### Computed mean nearest-neighbour distance, work function and density of states near the Fermi level for a set of films that contain iridium

This table gives mean nearest-neighbour distance, work function and density of states near the Fermi level for 6 films that contain iridium. The values are not measured. They were calculated with LDA, using VASP.

| crystal | crystal structure | film | mean nearest-neighbour distance (Å) | work function (eV) | DOS within 0.2 eV of the Fermi level (states/eV per atom) |
|---|---|---|---|---|---|
| BaIrPbO4(001) | – | 13 Å, Pb at the surface | 2.1572 | 4.2 | 0.5 |
| BaSrIrO4(001) | – | 13 Å, Sr at the surface | 2.1710 | 3.1 | 0.5 |
| CoIr(11-20) | R-3m | 7.8 Å | 2.4646 | 5.0 | 1.5 |
| PtIr(10-10) | R-3m | 4.7 Å | 2.5246 | 6.0 | 1.4 |
| IrMo(11-20) | WC type | 4.1 Å | 2.5520 | 5.1 | 1.3 |
| InIrBi(110) | half-Heusler | 4.6 Å | 2.6512 | 4.6 | 0.6 |

When the crystals are compared by density of states near the Fermi level, those with a higher density of states near the Fermi level mostly also have a larger work function. The tendency does not hold for CoIr(11-20) and PtIr(10-10). For CoIr(11-20), the density of states near the Fermi level is 1.5 states/eV per atom and the work function is 5.0 eV. For PtIr(10-10), they are 1.4 states/eV per atom and 6.0 eV. So CoIr(11-20) has the higher density of states near the Fermi level but the smaller work function.